## Band gap on the k-point mesh and net spin moment per atom across a set of crystals that contain boron

The table lists 19 crystals that contain boron together with their band gap on the k-point mesh and net spin moment per atom, as calculated with PBE+U in VASP 6.6.1. Gaps under 0.1 eV are given as zero.

| crystal | gap on the k-point mesh (eV) | net moment per atom (μB) |
|---|---|---|
| KCoBO3 (P2_12_12_1) | 3.0 | 0.00 |
| BaFe2B2O7 (Cmcm) | 3.4 | 0.00 |
| BaVBO4 (Pnma) | 1.9 | 0.00 |
| TiMn3B2O8 (Pmc2_1) | 1.3 | 0.36 |
| K3MnB2O6 (Pnnm) | 1.4 | 0.33 |
| GdLu4Ni19B6 (P6/mmm) | 0.0 | 0.23 |
| MnBPO5 (P3_121) | 4.2 | 0.21 |
| Gd2HfRh5B2 (P4/mbm) | 0.0 | 1.41 |
| CrPbBO4 (Pnma) | 2.7 | 0.00 |
| Gd3Ni11Pd2B2 (Cmmm) | 0.0 | 1.15 |
| SrNiBO4 (Ccc2) | 1.8 | 0.00 |
| GdPd4B4 (P4_2/nmc) | 0.0 | 0.80 |
| EuMoB3 (P2_1/m) | 0.0 | 1.43 |
| AlFe3B6O15 (R3) | 2.5 | 0.20 |
| VCdB2O6 (P-1) | 1.7 | 0.00 |
| Eu3CrB7 (Cmcm) | 0.0 | 1.78 |
| BaCrB2O6 (R-3) | 0.0 | 0.20 |
| Gd5Si2B8 (P4/mbm) | 0.0 | 2.39 |
| Fe2BO4 (Pnma) | 1.1 | 0.14 |

The 12 crystals that contain oxygen have a mean net spin moment per atom of 0.12 μB, compared with 1.31 μB for the rest. On the whole, the band gap on the k-point mesh goes down as the net spin moment per atom goes up, although some crystals may not fit the trend. Compare MnBPO5 with VCdB2O6. The net spin moment per atom is larger for MnBPO5 (0.21 μB against 0.00 μB), but the band gap on the k-point mesh of MnBPO5 is larger (4.2 eV against 1.7 eV). BaCrB2O6 and TiMn3B2O8 break the tendency too, since TiMn3B2O8 reaches the larger net spin moment per atom (0.36 μB against 0.20 μB) but ends up with the larger band gap on the k-point mesh (1.3 eV against 0.0 eV).